Films that contain germanium, computed ionisation energy, surface energy and mean nearest-neighbour distance

The table holds calculated ionisation energy, surface energy and mean nearest-neighbour distance of 11 films that contain germanium. Method: PBE. Program: VASP.

\begin{tabular}{lrrrrr}
\hline
crystal & crystal structure & film & ionisation energy (eV) & surface energy (J/m²) & mean nearest-neighbour distance (Å) \\
\hline
HfGeN2O(010) & Cc & 12.5 Å & 4.6 & 1.35 & 1.8270 \\
GeSn2Te2Se(11-20) & P3m1 & 4.3 Å & 4.7 & 0.15 & 2.7911 \\
GeSnTeSe(11-20) & R3m & 8.5 Å & 4.8 & 0.20 & 2.7163 \\
Sc2GeTe4(100) & I-4m2 & 5.9 Å & 5.0 & 0.15 & 2.7883 \\
CuAgGeSe3(010) & Cm & 6.2 Å & 5.0 & 0.23 & 2.4047 \\
Zn3Si2GeN6(10-10) & P31m & 9.4 Å & 5.1 & 1.03 & 1.7918 \\
MgGeN2(010) & Pna2\_1 & 16.6 Å & 5.5 & 1.62 & 1.9074 \\
Ge2SiN4(010) & P2\_1/m & 4.6 Å & 6.0 & 2.24 & 1.7417 \\
Cu2GeO4(101) & I-42m & 4.1 Å & 7.0 & 0.47 & 1.7958 \\
SiGeO4(010) & P2\_12\_12 & 4.7 Å & 7.7 & 0.41 & 1.6648 \\
GeSnO4(100) & P-42\_1m & 7.0 Å & 8.0 & 0.86 & 1.9079 \\
\hline
\end{tabular}

The mean nearest-neighbour distance is largest for GeSn2Te2Se(11-20) (2.7911 Å) and smallest for SiGeO4(010) (1.6648 Å). Crystals with a larger mean nearest-neighbour distance mostly have a lower surface energy. Compare MgGeN2(010) and SiGeO4(010). For MgGeN2(010), the mean nearest-neighbour distance is 1.9074 Å, for SiGeO4(010) it is 1.6648 Å. So the mean nearest-neighbour distance of MgGeN2(010) is larger. But the surface energy of MgGeN2(010), 1.62 J/m², is higher than that of SiGeO4(010), 0.41 J/m². The mean nearest-neighbour distance is almost equal for HfGeN2O(010) (1.8270 Å) and Cu2GeO4(101) (1.7958 Å). The surface energy is not: 1.35 J/m² for HfGeN2O(010), 0.47 J/m² for Cu2GeO4(101).